Calculated minimum direct gap and effective hole mass of crystals of two elements

Calculations with r2SCAN+rVV10, run in VASP 6.6.1, supplied the minimum direct gap and effective hole mass of the 12 crystals of two elements collected in the table below. Before these calculations, the crystal structures had been relaxed with a different method, HSE06+D3. One column stands apart: the mean atomic mass is read off the formula, not obtained from the calculations.

```
crystal	mean atomic mass (u)	minimum direct gap (eV)	hole mass (mₑ)
GaS (R-3m)	51	2.115	0.51
WS2 (P6_3/mmc)	83	1.992	0.70
Sb2S3 (Pnma)	68	1.592	0.70
Te2C (Pnma)	89	1.383	0.75
MoS2 (R3m)	53	1.924	0.77
SnS2 (P2_1/c)	61	2.373	0.78
H3C5 (P2_1/c)	8	2.741	1.49
Se2C (Pnma)	57	2.801	1.60
SiS2 (P2_1/c)	31	3.782	1.64
CS2 (Pnma)	25	3.596	2.21
CS14 (R-3m)	31	2.931	2.97
CO2 (Pnma)	15	7.237	4.18
```

GaS has the smallest effective hole mass in the table (0.51 mₑ), and CO2 the largest (4.18 mₑ). There is a general trend linking the two properties. Crystals whose minimum direct gap is larger mostly have an effective hole mass that is larger too. The comparison between GaS and Te2C breaks the pattern. The minimum direct gap is 2.115 eV for GaS and 1.383 eV for Te2C, but the effective hole mass of GaS, 0.51 mₑ, is smaller than the 0.75 mₑ found for Te2C. A mean effective hole mass of 2.20 mₑ for the 6 crystals that contain carbon stands against 0.85 mₑ for all the others.